### Results for crystals that contain germanium: effective hole masses

For 6 crystals that contain germanium, effective hole masses were calculated with GFN1-xTB in tblite. The table sums up what came out. We did not relax the structures in this step. That had already been done with PBE. Keep in mind that the mean atomic mass is taken from the formula rather than calculated.

| crystal | structure | mean atomic mass (u) | hole mass (mₑ) |
|---|---|---|---|
| Si6GeC7 | R3m | 23.23 | 0.916 |
| Si4GeC5 | R3m | 24.50 | 0.850 |
| Si13Ge | R3m | 31.27 | 0.294 |
| Si13Ge3 | Pm | 36.44 | 0.294 |
| Si7GeC8 | P3m1 | 22.83 | 0.956 |
| Si9Ge | R3m | 32.54 | 0.291 |

For effective hole mass, the range runs from 0.291 mₑ for Si9Ge up to 0.956 mₑ for Si7GeC8. Sorting by mean atomic mass mostly sorts by effective hole mass in reverse: crystals with a higher mean atomic mass generally show a smaller effective hole mass. Si13Ge3 goes against this: its mean atomic mass is higher than that of Si9Ge (36.44 u against 32.54 u), yet its effective hole mass is larger (0.294 mₑ against 0.291 mₑ). If we split the table, the 3 crystals that contain carbon come to 0.907 mₑ on average for effective hole mass, and the remaining ones to 0.293 mₑ.